# Table of density of states near the Fermi level, band gap and mean nearest-neighbour distance for single layers

The table lists the density of states near the Fermi level, band gap and mean nearest-neighbour distance of 13 single layers, as calculated with PW91 in VASP.

| crystal | DOS within 0.2 eV of the Fermi level (states/eV per atom) | band gap (eV) | mean nearest-neighbour distance (Å) |
|---|---|---|---|
| TiTeS | 0.403 | 0.00 | 2.54 |
| NbTeS | 0.868 | 0.00 | 2.60 |
| InGeSbTe4 | 0.367 | 0.00 | 2.96 |
| ReTe2 | 0.668 | 0.00 | 2.71 |
| TaWSe2S2 | 0.530 | 0.00 | 2.49 |
| ZnAl2S4 | 0.157 | 0.00 | 2.28 |
| SnTeS | 0.426 | 0.00 | 2.75 |
| CrTe2 | 0.661 | 0.00 | 2.70 |
| NbMoS4 | 0.492 | 0.00 | 2.43 |
| NbTe2 | 0.774 | 0.00 | 2.82 |
| TiTe2 | 0.475 | 0.00 | 2.78 |
| HfTe2 | 0.234 | 0.00 | 2.90 |
| NbWSe2S2 | 0.590 | 0.00 | 2.49 |

Among the crystals listed, the mean nearest-neighbour distance is largest for InGeSbTe4 at 2.96 Å and smallest for ZnAl2S4 at 2.28 Å. No systematic connection between the mean nearest-neighbour distance and the density of states near the Fermi level can be made out from the values listed.